For 9 crystals that contain aluminium, mean nearest-neighbour distance and band gap were calculated with r2SCAN in VASP and are tabulated below.

```
crystal,structure,mean nearest-neighbour distance (Å),band gap (eV)
Al5Mo,P6_322,2.74,0.00
TaAl2W3Mo2,C2,2.57,0.00
TaNb2AlW4,P4/mmm,2.77,0.00
AlIn3SbAs3,Amm2,2.58,0.28
Al3Ga2As5,I-4m2,2.46,1.61
Al2Ga2InP5,Cm,2.38,1.83
Sc2Al2In3N7,R3m,2.20,2.15
AlIn3P2O10,P1,1.69,2.96
Al4InN5,R-3m,2.06,3.58
```

Crystals with a larger mean nearest-neighbour distance mostly have a smaller band gap. Compared with TaAl2W3Mo2, AlIn3SbAs3 has a larger mean nearest-neighbour distance, 2.58 Å against 2.57 Å, but a larger band gap, 0.28 eV against 0.00 eV. The 5 crystals that contain indium have a mean band gap of 2.16 eV, against 0.40 eV for the rest.

Some of these crystals exist only on paper, and calculations of this kind do not show whether all can be made.